**Band gaps computed for a set of crystals that contain oxygen**

The table lists band gaps for 14 crystals that contain oxygen, calculated with optB88-vdW in SIESTA. Structural relaxation was carried out in advance with r2SCAN, and the values were calculated for those structures. The mean atomic mass in the table comes from the formula of each crystal rather than from the calculations.

| crystal | structure | mean atomic mass (u) | band gap (eV) |
|---|---|---|---|
| SrHfFe2O6 | R3 | 47.38 | 0.9 |
| Hf2TiGeO8 | Cm | 50.46 | 3.0 |
| SrZr2PbO6 | P4/mmm | 57.33 | 3.1 |
| Ti2NbVO8 | Cmm2 | 30.63 | 0.0 |
| Sr3P2O8 | R-3m | 34.83 | 5.7 |
| Ti2SiGeO8 | I-4 | 27.04 | 2.6 |
| Sr3Hf2O7 | I4/mmm | 60.99 | 3.7 |
| Ba3ZrSn2O9 | P-3m1 | 58.98 | 2.6 |
| MnPbO2 | Cmcm | 73.53 | 0.0 |
| LuSc2AlO6 | P-6m2 | 38.79 | 3.5 |
| LaScAl2O6 | Imm2 | 33.38 | 3.7 |
| TiAlBi2O6 | P4/mmm | 58.88 | 0.0 |
| TaNO | C2/m | 70.32 | 2.2 |
| BaFe2SnO6 | P4/mmm | 46.37 | 0.0 |

Knowing the band gap of a crystal in this set says little about its mean atomic mass.